## Density and volume per atom of crystals with the rock-salt structure

The density and volume per atom shown below were not measured but calculated, with rVV10 in VASP, for 17 crystals with the rock-salt structure.

| crystal | density (g/cm³) | volume per atom (Å³) |
|---|---|---|
| TaN | 14.58 | 11.098 |
| TaC | 13.96 | 11.478 |
| HfC | 12.36 | 12.801 |
| ThN | 11.46 | 17.828 |
| PtSi | 11.09 | 16.704 |
| CdO | 7.72 | 13.811 |
| PbTe | 7.70 | 36.092 |
| NbC | 7.45 | 11.700 |
| LaN | 6.66 | 19.061 |
| SnO | 6.55 | 17.072 |
| NiO | 6.50 | 9.547 |
| ZrC | 6.43 | 13.325 |
| GeTe | 5.86 | 28.391 |
| VC | 5.70 | 9.171 |
| GeSe | 5.31 | 23.689 |
| TiC | 4.80 | 10.350 |
| GeS | 4.17 | 20.856 |

For these crystals, the volume per atom varies without any clear link to the density. The link between these quantities is simple. Density is the mean atomic mass divided by the volume per atom, and if we work in u and Å³, multiplying by 1.6605 gives the value in g/cm³.

If we separate the crystals that contain germanium from the others, we find a mean volume per atom of 24.312 Å³ for these 3 and 15.003 Å³ for the remaining ones. If we sort the table by volume per atom, PbTe comes out on top with 36.092 Å³, and VC sits at the bottom with 9.171 Å³.